For 7 crystals of space group Pmmm, we calculated the density of states near the Fermi level, lattice parameter b, mean nearest-neighbour distance and formation energy. The calculations used SCAN and were carried out in VASP.

| crystal | DOS within 0.2 eV of the Fermi level (states/eV per atom) | b (Å) | mean nearest-neighbour distance (Å) | formation energy (eV/atom) |
|---|---|---|---|---|
| Pd2Pt2SiGe | 0.285 | 3.9300 | 2.4524 | −0.67 |
| Pd2Pt2GeSn | 0.267 | 3.9674 | 2.5281 | −0.49 |
| TiNbSi2 | 0.514 | 3.7595 | 2.5858 | −0.45 |
| TiVSi2 | 0.604 | 3.7252 | 2.5290 | −0.41 |
| TiMoSi2 | 0.437 | 3.9489 | 2.5512 | −0.33 |
| HfVSi2 | 0.605 | 3.8093 | 2.6050 | −0.31 |
| VWSi2 | 0.627 | 3.8703 | 2.5000 | −0.06 |

As a rule, the density of states near the Fermi level is higher where the formation energy is higher. Pd2Pt2GeSn and Pd2Pt2SiGe go against this tendency. Pd2Pt2GeSn has the higher formation energy, −0.49 eV/atom against −0.67 eV/atom. Yet its density of states near the Fermi level is lower, 0.267 states/eV per atom against 0.285 states/eV per atom. The density of states near the Fermi level is highest for VWSi2 (0.627 states/eV per atom) and lowest for Pd2Pt2GeSn (0.267 states/eV per atom).